**Density, mean nearest-neighbour distance and formation energy across crystals that contain nitrogen**

Here are 8 crystals that contain nitrogen with their density, mean nearest-neighbour distance and formation energy. The values come from PBE calculations run in GPAW 26.7.0. The mean atomic mass is taken from the formula, not from any of the calculations.

```json
[
  {"crystal": "ZrNb5N6", "structure": "Cmmm", "density (g/cm³)": 8.09, "mean atomic mass (u)": 53.3, "mean nearest-neighbour distance (Å)": 2.19, "formation energy (eV/atom)": -1.12},
  {"crystal": "HfTa2Nb4N7", "structure": "C2/m", "density (g/cm³)": 10.96, "mean atomic mass (u)": 72.1, "mean nearest-neighbour distance (Å)": 2.18, "formation energy (eV/atom)": -1.09},
  {"crystal": "ZrSi2N4", "structure": "I-42d", "density (g/cm³)": 4.50, "mean atomic mass (u)": 29.1, "mean nearest-neighbour distance (Å)": 1.80, "formation energy (eV/atom)": -1.05},
  {"crystal": "TiMoN2", "structure": "Pmm2", "density (g/cm³)": 7.22, "mean atomic mass (u)": 43.0, "mean nearest-neighbour distance (Å)": 2.15, "formation energy (eV/atom)": -1.05},
  {"crystal": "ZrWN2", "structure": "P-3m1", "density (g/cm³)": 11.32, "mean atomic mass (u)": 75.8, "mean nearest-neighbour distance (Å)": 2.22, "formation energy (eV/atom)": -0.77},
  {"crystal": "HfTa2W4N7", "structure": "C2/m", "density (g/cm³)": 14.93, "mean atomic mass (u)": 98.1, "mean nearest-neighbour distance (Å)": 2.15, "formation energy (eV/atom)": -0.49},
  {"crystal": "Ni3N", "structure": "P6_322", "density (g/cm³)": 7.96, "mean atomic mass (u)": 47.5, "mean nearest-neighbour distance (Å)": 1.88, "formation energy (eV/atom)": 0.06},
  {"crystal": "Ge3N4", "structure": "Fd-3m", "density (g/cm³)": 6.32, "mean atomic mass (u)": 39.1, "mean nearest-neighbour distance (Å)": 1.95, "formation energy (eV/atom)": 0.08}
]
```

As a rule, a higher density goes along with a larger mean nearest-neighbour distance in this table, though it doesn't hold for every pair. It doesn't hold for HfTa2W4N7 and ZrNb5N6. With 14.93 g/cm³ against 8.09 g/cm³, HfTa2W4N7 has the higher density of the two, yet its mean nearest-neighbour distance (2.15 Å) is smaller than that of ZrNb5N6 (2.19 Å). At the top end for mean nearest-neighbour distance is ZrWN2 with 2.22 Å. At the bottom is ZrSi2N4 with 1.80 Å.